# Calculated elastic constant C44, transverse speed of sound, Poisson's ratio and shear modulus of crystals of four elements

Listed below are 13 crystals of four elements with their elastic constant C44, transverse speed of sound, Poisson's ratio and shear modulus, as obtained from MACE-MPA-0 calculations in MACE 0.3.16.

\begin{tabular}{lrrrrr}
\hline
crystal & structure & C44 (GPa) & transverse speed of sound (km/s) & Poisson's ratio & shear modulus (GPa) \\
\hline
CdCu2SnO4 & P-3m1 & 11.7 & 2.070 & 0.38 & 25.06 \\
ZrSnPb2O6 & P4/mmm & 64.9 & 2.996 & 0.29 & 74.33 \\
CaRhSO2 & P4/mmm & 17.9 & 2.819 & 0.32 & 34.75 \\
Zr3NbC2N2 & R-3m & 182.2 & 4.688 & 0.26 & 156.89 \\
ZrPbSeO2 & P4/mmm & 19.8 & 2.565 & 0.30 & 45.28 \\
Zn2Al3InO8 & R-3m & 71.9 & 4.052 & 0.29 & 83.08 \\
KLaZr2O6 & Fm-3m & 65.9 & 4.024 & 0.28 & 84.47 \\
Hf4Cu3SnO12 & Im-3 & 72.0 & 3.212 & 0.30 & 87.45 \\
SrZr2PbO6 & Fm-3m & 66.5 & 3.571 & 0.28 & 81.75 \\
Na3NbH6O7 & R3 & 19.6 & 2.690 & 0.29 & 18.85 \\
Al3CuP2Se2 & P-4m2 & 42.0 & 3.034 & 0.31 & 32.37 \\
MgZrB2O6 & R-3 & 59.7 & 4.391 & 0.27 & 72.45 \\
NiPd2PtSi4 & P4mm & 69.3 & 2.648 & 0.34 & 61.63 \\
\hline
\end{tabular}

Crystals with a higher transverse speed of sound tend to have a lower Poisson's ratio. The tendency does not hold in every case. Compare Al3CuP2Se2 and Na3NbH6O7: the former has the higher transverse speed of sound (3.034 km/s against 2.690 km/s), but its Poisson's ratio is higher (0.31 against 0.29). A further exception is CaRhSO2: its transverse speed of sound is higher than that of ZrPbSeO2 (2.819 km/s against 2.565 km/s), yet its Poisson's ratio is higher (0.32 against 0.30).